We calculated outward shift of the neighbours, maximum shift of a host atom and defect formation energy for 12 point defects in crystals that contain cobalt with SevenNet-0 in SevenNet 0.13.0, and the results are collected in the table below.

```
crystal     crystal structure                                             defect  mean outward shift of neighbours (Å)  max. shift of a host atom (Å)  defect formation energy (eV)
Co2NiPt                P4/mmm                Co-on-Ni antisite, cell of 32 atoms                                 0.005                            0.0                           0.1
CoRh                     R-3m                Co-on-Rh antisite, cell of 32 atoms                                -0.033                            0.0                          -0.3
TiCrCo4                 F-43m                Co-on-Ti antisite, cell of 24 atoms                                -0.032                            0.1                           2.1
TaCo2Ir                P4/mmm                       Ir vacancy, cell of 31 atoms                                -0.066                            0.1                           2.3
CoSi                    P2_13                       Si vacancy, cell of 31 atoms                                -0.012                            0.1                           0.3
CoNi3Si8                 Cmmm  Si-on-Ni antisite (site 1 of 2), cell of 24 atoms                                 0.095                            0.1                           2.5
Co3NiSi4                   R3                       Ni vacancy, cell of 31 atoms                                -0.035                            0.1                           1.0
TiCo6Mo                 P-6m2         Co vacancy (site 1 of 2), cell of 23 atoms                                -0.021                            0.1                           1.5
NbCo4Pt                 F-43m                Pt-on-Co antisite, cell of 24 atoms                                 0.113                            0.2                          -0.4
Zr6Al16Co7              Fm-3m  Zr-on-Co antisite (site 1 of 2), cell of 29 atoms                                 0.205                            0.2                           2.0
CoSbS                  Pmn2_1                 S-on-Co antisite, cell of 24 atoms                                 0.306                            0.4                           1.0
YScCo4B4               P4/mmm                 Y-on-Co antisite, cell of 40 atoms                                 0.362                            0.7                           3.1
```

The largest outward shift of the neighbours in the table belongs to the Y-on-Co antisite in YScCo4B4, at 0.362 Å, and the smallest to the Ir vacancy in TaCo2Ir, at -0.066 Å. Sorting by outward shift of the neighbours mostly sorts by maximum shift of a host atom as well: crystals with a larger outward shift of the neighbours generally show a larger maximum shift of a host atom. The Co-on-Ni antisite in Co2NiPt goes against this: its outward shift of the neighbours is larger than that of the Ir vacancy in TaCo2Ir (0.005 Å against -0.066 Å), yet its maximum shift of a host atom is smaller (0.0 Å against 0.1 Å). We treat the defects as neutral and take the pure elements as the source and sink for exchanged atoms.